# Calculated density and mean nearest-neighbour distance of crystals of space group Fd-3m

For 11 crystals of space group Fd-3m, the density and mean nearest-neighbour distance were calculated with PET-OMat-S in UPET, and the results are collected in the table. The mean atomic mass requires no calculation beyond the formula, so it is not a computed result.

| crystal | density (g/cm³) | mean nearest-neighbour distance (Å) | mean atomic mass (u) |
|---|---|---|---|
| CO2 | 2.30 | 1.37 | 14.7 |
| SiO2 | 1.92 | 1.61 | 20.0 |
| GeO2 | 2.73 | 1.73 | 34.9 |
| Si3N4 | 3.95 | 1.82 | 20.0 |
| Cd2Re2O7 | 8.44 | 2.03 | 64.5 |
| TiNbC2 | 6.32 | 2.20 | 41.2 |
| Ni3S4 | 4.82 | 2.21 | 43.5 |
| In3O4 | 6.57 | 2.22 | 58.4 |
| Cu | 8.44 | 2.50 | 63.5 |
| Ir | 20.42 | 2.70 | 192.2 |
| ScAl | 3.04 | 2.94 | 36.0 |

Among these crystals, the density is highest for Ir and lowest for SiO2, at 20.42 g/cm³ and 1.92 g/cm³ respectively. Crystals with a higher mean atomic mass tend to have a higher density as well. One counterexample is GeO2, whose mean atomic mass of 34.9 u is higher than that of Si3N4 (20.0 u), although its density, 2.73 g/cm³, is lower than the 3.95 g/cm³ of Si3N4. Density equals the mean atomic mass divided by the volume per atom. For GeO2 the volume per atom is 21.23 Å³, against 8.43 Å³ for Si3N4, and this explains why GeO2 is the less dense crystal despite its heavier atoms. No steady trend in density appears in CO2 2.30 g/cm³, SiO2 1.92 g/cm³, GeO2 2.73 g/cm³, even though only one element moves down its group.